## Table of surface energy and mean nearest-neighbour distance for films that contain tellurium

This table holds calculated values for 9 films that contain tellurium. It gives their surface energy and mean nearest-neighbour distance. SevenNet-0 in SevenNet was used.

| crystal | crystal structure | film | surface energy (J/m²) | mean nearest-neighbour distance (Å) |
|---|---|---|---|---|
| MgTe(10-10) | wurtzite | 15.8 Å | 0.282 | 2.7771 |
| In2TeSe(110) | P4/mmm | 6.1 Å | 0.066 | 2.8624 |
| Tl2CdSnTe4(100) | I-42m | 8.7 Å | 0.053 | 3.0001 |
| Y2Te2O(11-20) | P-6m2 | 6.0 Å | 0.458 | 2.5993 |
| TlCu2Te2(101) | I4/mmm | 11.7 Å | 0.141 | 2.7246 |
| ZnCd4Te4Se(11-20) | R3m | 6.7 Å | 0.191 | 2.7070 |
| NiTe2(11-20) | CdI2 type | 9.7 Å | 0.405 | 2.4813 |
| BeTe(11-20) | wurtzite | 16.0 Å | 0.388 | 2.4219 |
| Sn2TeSe(11-20) | R-3m | 8.7 Å | 0.174 | 2.8550 |

The mean nearest-neighbour distance is largest for Tl2CdSnTe4(100) (3.0001 Å) and smallest for BeTe(11-20) (2.4219 Å). Crystals with a higher surface energy mostly have a smaller mean nearest-neighbour distance. Y2Te2O(11-20) is an exception. Its surface energy is higher than that of BeTe(11-20) (0.458 J/m² against 0.388 J/m²). But its mean nearest-neighbour distance is larger: 2.5993 Å against 2.4219 Å.